## Table of band gap and ionisation energy for films that contain gallium

Here you will find 11 films that contain gallium, each with its band gap and ionisation energy as calculated in CP2K 2026.2 at the PBE+D3(BJ) level. All calculations start from structures that had already been relaxed with PBE.

```
crystal	crystal structure	film	band gap (eV)	ionisation energy (eV)
CsGaS2(001)	C2/c	8.3 Å	2.57	5.206
GaAs(110)	zinc blende	14.2 Å	0.72	4.859
GaInSb2(11-20)	R3m	9.1 Å	0.64	4.590
AlGa2InP4(010)	Cm	4.0 Å	2.03	5.715
Al2Ga2InAs5(010)	Cm	4.1 Å	1.73	5.354
AlGa2SbAs2(100)	I-4m2	8.4 Å	0.80	4.781
GaIn4Sb5(11-20)	R3m	4.6 Å	1.03	4.817
AgGaS2(110)	I-42d	8.2 Å	1.61	6.002
Al3Ga2Sb5(010)	Cm	8.8 Å	0.77	4.791
Ga5Bi2Sb3(110)	–	11 Å, Bi at the surface	0.29	4.088
Ga5Sb3As2(110)	–	11 Å, As at the surface	0.36	4.625
```

The band gap mostly rises along with the ionisation energy. AgGaS2(110) does not fit this tendency. Its ionisation energy is higher than that of CsGaS2(001) (6.002 eV against 5.206 eV), yet its band gap is smaller (1.61 eV against 2.57 eV).

Likewise, GaAs(110) does not follow the pattern relative to AlGa2SbAs2(100). Its ionisation energy is higher (4.859 eV, compared with 4.781 eV for AlGa2SbAs2(100)), and yet its band gap of 0.72 eV is smaller than the value of 0.80 eV for AlGa2SbAs2(100). Looking at the ionisation energy, Ga5Bi2Sb3(110) is at the low end of the table with 4.088 eV and AgGaS2(110) at the high end with 6.002 eV. Splitting the table helps here: 6 crystals contain antimony, with a mean ionisation energy of 4.615 eV, against 5.427 eV for the others.